**A table of distance to the site's neighbours and change in volume per atom for point defects in crystals that contain cobalt**

Here we have calculated the distance to the site's neighbours and change in volume per atom for 19 point defects in crystals that contain cobalt, using MACE-MPA-0 as the method and MACE as the program, and collected the results in a table.

```
crystal	crystal structure	defect	mean distance to neighbours (Å)	change in volume (%)
ZnCoPt2O4	P2/m	N-doped, cell of 32 atoms	1.992	-0.041
LiCoO2	R-3m	Cl-doped, cell of 28 atoms	2.286	5.379
MnCo2Ge	Heusler	25% V	2.467	-0.153
MnGaCo2	Heusler	Al-doped, cell of 32 atoms	2.475	-0.138
MnFe2Co	P2/m	25% Ni	2.477	-0.048
CoNiSi4	Pmmn	Pt-doped, cell of 24 atoms	2.490	3.059
CoNi3Si8	Pmmm	Pt-doped, cell of 24 atoms	2.494	2.614
Co	hcp	6.25% Ag, −1.2% biaxial strain in the (0001) plane	2.539	2.489
Co3Mo	P6_3/mmc	Fe-doped, cell of 24 atoms	2.540	0.158
CoNiCu	P3m1	25% Mn	2.547	1.419
Al2CoCu3	R-3m	8.33% Pt	2.549	1.379
Co3Cu2	P-3m1	16.7% Ru	2.570	3.674
Al4CoNi3	Pmmm	16.7% Ag	2.589	4.490
Al3Co	P4/mmm	Mn-doped, cell of 32 atoms	2.597	0.828
AlCo	P2_13	12.5% Si	2.598	-1.473
FeCoPt2	Cmmm	12.5% Ni	2.691	-0.023
CoPt	P4/mmm	Ru-doped, cell of 32 atoms	2.698	0.713
MnCoSb	half-Heusler	Ag-doped, cell of 24 atoms	2.747	3.705
Al4CoCu2Ir	P4mm	25% Ge	2.784	4.571
```

Reading down the column, we find that the distance to the site's neighbours is largest for Al4CoCu2Ir with 25% Ge, at 2.784 Å, and smallest for N-doped ZnCoPt2O4, at 1.992 Å. For these crystals, the change in volume per atom varies without any clear link to the distance to the site's neighbours.